# Results for crystals of space group I-4m2 that contain phosphorus: density, density of states near the Fermi level and band gap

Below are 8 crystals of space group I-4m2 that contain phosphorus with their density, density of states near the Fermi level and band gap. All values were calculated with PBEsol in GPAW.

```
crystal   density (g/cm³)  DOS within 0.2 eV of the Fermi level (states/eV per atom)  band gap (eV)
CaLiNiP2            3.818                                                       0.26            0.0
BaNbMnP2            5.723                                                       0.53            0.0
CaMnIrP2            7.660                                                       0.46            0.0
CaNiAgP2            5.572                                                       0.26            0.0
LuCoCuP2            8.840                                                       0.30            0.0
CaMnNiP2            5.044                                                       0.58            0.0
Ti4PC               4.237                                                       0.80            0.0
CaMnCoP2            5.077                                                       0.44            0.0
```

LuCoCuP2 has the highest density in the table, at 8.840 g/cm³, and CaLiNiP2 the lowest, at 3.818 g/cm³. The density of states near the Fermi level does not follow the density in any clear way in this set. If you take the 3 crystals that contain nickel, their mean density comes to 4.811 g/cm³, against 6.307 g/cm³ for the remainder.